## Crystals that contain chromium compared by elastic constant C12, density and Debye temperature

Unnamed-code calculations at the r2SCAN level gave the elastic constant C12, density and Debye temperature of 9 crystals that contain chromium shown in the table.

```
crystal	structure	C12 (GPa)	density (g/cm³)	elastic Debye temperature (K)
CrPt4	I4/m	181	18.408	266.44
Ta8Cr	I4/mmm	155	15.960	259.76
Ti2CrPt	Heusler	120	9.830	390.01
Cr2Ga	I4/mmm	141	7.847	542.01
Cr3Ge2	P-6m2	177	7.314	445.95
Cr2N	P-31m	166	6.899	735.96
Cr3Si	Pm-3n	139	6.800	739.41
CsLiCrO4	F-43m	33	3.180	268.37
Rb3Cr2Cl9	P6_3/mmc	10	2.970	175.02
```

The Debye temperature ranges from 175.02 K for Rb3Cr2Cl9 to 739.41 K for Cr3Si. Comparing the Debye temperature with the elastic constant C12 for these crystals gives no clear relation.